Each row is one of 16 films with (010) faces. The columns give the electron affinity, ionisation energy and band gap. These were calculated in GPAW with HSE06@PBE. The structures come from an earlier relaxation with LDA.

```
crystal           crystal structure                     film  electron affinity (eV)  ionisation energy (eV)  band gap (eV)
SiO2(010)                        Cc                    4.3 Å                     2.3                   9.685           7.41
Si2N2O(010)                  Cmc2_1                    8.2 Å                     2.9                   7.442           4.50
MgZn2S3(010)                     Cm                    5.7 Å                     2.8                   6.566           3.81
HfSnS3(010)                    Pnma                    5.5 Å                     3.7                   6.192           2.46
ZrPbS3(010)                    Pnma                    5.6 Å                     3.5                   6.030           2.56
Ga3AlAs4(010)                    Cm                    4.0 Å                     3.4                   5.969           2.52
GaAlAs2(010)                     Cm                    7.9 Å                     3.5                   5.723           2.21
Al2In2As3P(010)                  Cm                    8.2 Å                     3.7                   5.602           1.86
Zn2CdHg2Te5(010)                 Cm                    4.4 Å                     3.0                   5.554           2.55
ZnHg2Te3(010)                     –  13 Å, Te at the surface                     3.8                   5.225           1.42
HfO2(010)                    P2_1/c                   10.3 Å                     1.5                   4.740           3.23
ZrO2(010)                    P2_1/c                   10.4 Å                     1.3                   4.686           3.41
K2PtS2(010)                    Immm                    6.9 Å                     2.2                   4.670           2.45
GeSnTe2(010)                     Cm                    8.5 Å                     3.8                   4.581           0.78
Si2Ge3Sn(010)                  Imm2         18.0 Å, H-capped                     3.4                   4.426           1.05
GeSnS2(010)                      Cm                    5.8 Å                     3.8                   4.305           0.53
```

The band gap of HfSnS3(010) is 2.46 eV, that of K2PtS2(010) is 2.45 eV. These are almost equal. The electron affinity, however, is 3.7 eV for HfSnS3(010) and 2.2 eV for K2PtS2(010). Crystals with a larger band gap mostly have a smaller electron affinity. HfSnS3(010) is an exception. Its band gap is larger than that of Si2Ge3Sn(010) (2.46 eV against 1.05 eV). But its electron affinity is larger: 3.7 eV against 3.4 eV. The 4 crystals that contain oxygen have a mean electron affinity of 2.0 eV. The others have a mean of 3.4 eV.